**Crystals that contain gallium: band gaps**

I computed band gaps for 8 crystals that contain gallium with WC, using Quantum ESPRESSO. The results are in the table. Before computing the values, I relaxed the structures with r2SCAN. Unlike the other columns, the mean atomic mass needs no calculation. The formula gives it.

```json
[
  {"crystal": "Al3GaBiAs3 (R3m)", "mean atomic mass (u)": 73.05, "band gap (eV)": 0.000},
  {"crystal": "Al2Ga2SbAs3 (P3m1)", "mean atomic mass (u)": 67.49, "band gap (eV)": 0.000},
  {"crystal": "AlGa3TlN5 (R3m)", "mean atomic mass (u)": 51.06, "band gap (eV)": 0.000},
  {"crystal": "Ga4SbAs3 (P3m1)", "mean atomic mass (u)": 78.18, "band gap (eV)": 0.000},
  {"crystal": "Sc3Al3Ga2P8 (Cmm2)", "mean atomic mass (u)": 37.69, "band gap (eV)": 0.759},
  {"crystal": "GaBPN (Pmn2_1)", "mean atomic mass (u)": 31.38, "band gap (eV)": 0.878},
  {"crystal": "ScGaN2 (Pmmn)", "mean atomic mass (u)": 35.67, "band gap (eV)": 1.391},
  {"crystal": "GaN (wurtzite)", "mean atomic mass (u)": 41.87, "band gap (eV)": 1.794}
]
```

A higher mean atomic mass tends to go with a smaller band gap, though not in every case. GaN and GaBPN go against this. GaN has the higher mean atomic mass (41.87 u against 31.38 u), yet its band gap is larger: 1.794 eV against 0.878 eV. Averaged over the 3 crystals that contain arsenic, the band gap is 0.000 eV. For the others it is 0.964 eV.